## Table of formation energy and refractive index for crystals that contain boron

For 9 crystals that contain boron, the table gives the formation energy and refractive index, all calculated in the unnamed code at the PBEsol level.

```
crystal             formation energy (eV/atom)  long-wavelength refractive index
B4As3P (Cm)                             −0.119                             3.104
CuBS2 (I-42d)                           −0.429                             2.944
B2PN (Cm)                               −0.494                             2.805
LiAgB2Se4 (I-4)                         −0.318                             2.798
Sc2Al3BN6 (Cm)                          −1.300                             2.467
ScAl2B2N5 (R3m)                         −0.987                             2.396
AlGa2BN4 (Cm)                           −0.760                             2.345
Ba3BPO3 (P6_3/mmc)                      −2.320                             2.292
Ca4LiB3N6 (Im-3m)                       −1.212                             2.129
```

B4As3P comes out on top for refractive index with 3.104, while Ca4LiB3N6 sits at the bottom with 2.129. The formation energy and the refractive index mostly move together, so a higher formation energy usually means a higher refractive index. AlGa2BN4 and Sc2Al3BN6 go against the trend. With −0.760 eV/atom against −1.300 eV/atom, AlGa2BN4 has the higher formation energy, yet its refractive index of 2.345 is lower than the 2.467 of Sc2Al3BN6. These calculations don't settle whether all of the crystals can be made, and some have so far appeared only on paper.